Results for crystals that contain ruthenium: density of states near the Fermi level and formation energy

Listed below are 12 crystals that contain ruthenium with their density of states near the Fermi level and formation energy, as obtained from PW91 calculations in GPAW. The column for the mean atomic mass is derived from the chemical formula of each crystal.

| crystal | structure | DOS within 0.2 eV of the Fermi level (states/eV per atom) | formation energy (eV/atom) | mean atomic mass (u) |
|---|---|---|---|---|
| NbAlRu2 | Heusler | 0.07 | −0.6482 | 80.51 |
| RuSi | CsCl type | 0.13 | −0.5607 | 64.58 |
| IrRuSi2 | P4/mmm | 0.67 | −0.3808 | 87.36 |
| CoNiRuSi6 | P3m1 | 0.38 | −0.3447 | 43.02 |
| NiPtRuSi6 | P3m1 | 0.27 | −0.3311 | 58.15 |
| NiPdRuSi6 | P3m1 | 0.28 | −0.2597 | 48.30 |
| NbMnRu2 | Heusler | 0.74 | −0.1578 | 87.50 |
| IrRu | P4/mmm | 0.95 | −0.0291 | 146.64 |
| Ni2RuGe | Heusler | 1.32 | 0.1035 | 72.77 |
| NbIrRu2 | Heusler | 2.07 | 0.1360 | 121.82 |
| NiRu | P4/mmm | 1.39 | 0.1487 | 79.88 |
| AgRu | P4/mmm | 1.43 | 0.6385 | 104.47 |

The density of states near the Fermi level ranges from 0.07 states/eV per atom for NbAlRu2 to 2.07 states/eV per atom for NbIrRu2. For most crystals in the table, a higher density of states near the Fermi level is accompanied by a higher formation energy.

One deviation is found for IrRuSi2 and NiPtRuSi6. The density of states near the Fermi level is 0.67 states/eV per atom for IrRuSi2 and 0.27 states/eV per atom for NiPtRuSi6, while the formation energy is −0.3808 eV/atom and −0.3311 eV/atom, so the formation energy of IrRuSi2 is lower despite its higher density of states near the Fermi level. When the table is divided into the 5 crystals that contain silicon and the rest, mean values of the density of states near the Fermi level of 0.35 states/eV per atom and 1.14 states/eV per atom are found.